Below are 17 crystals that contain silicon. For each, density and mean nearest-neighbour distance were calculated with PW91, using SIESTA.

```
crystal     structure  density (g/cm³)  mean nearest-neighbour distance (Å)
RuSi            P2_13            7.965                                 2.40
Co3NiSi8         Cmmm            4.866                                 2.33
Li18Si3Ge5       P3m1            2.339                                 2.58
ZnSiO3           C2/m            4.790                                 1.78
Cs2SiPbO4       P-3m1            6.594                                 2.45
Li18Si7Ge        P3m1            1.643                                 2.55
YNi2Si2        I4/mmm            5.762                                 2.46
In2Si2O7         C2/m            4.826                                 1.74
Si2GeO6          C222            2.783                                 1.65
SiGeO4          P-6m2            2.318                                 1.66
TiSiO4          F-43m            1.841                                 1.67
HfTiSi4          F222            6.084                                 2.60
TiVSi4           F222            4.304                                 2.51
Li9Si4       P6_3/mmc            1.464                                 2.55
ScInSi2O7          C2            4.088                                 1.73
Si2CO6           C222            2.556                                 1.50
SiPbC2           P3m1            7.346                                 2.00
```

The density is highest for RuSi (7.965 g/cm³) and lowest for Li9Si4 (1.464 g/cm³). In this table, the mean nearest-neighbour distance does not follow the density in any clear way. Volumes from PW91 are usually slightly too large. So the densities are slightly too low.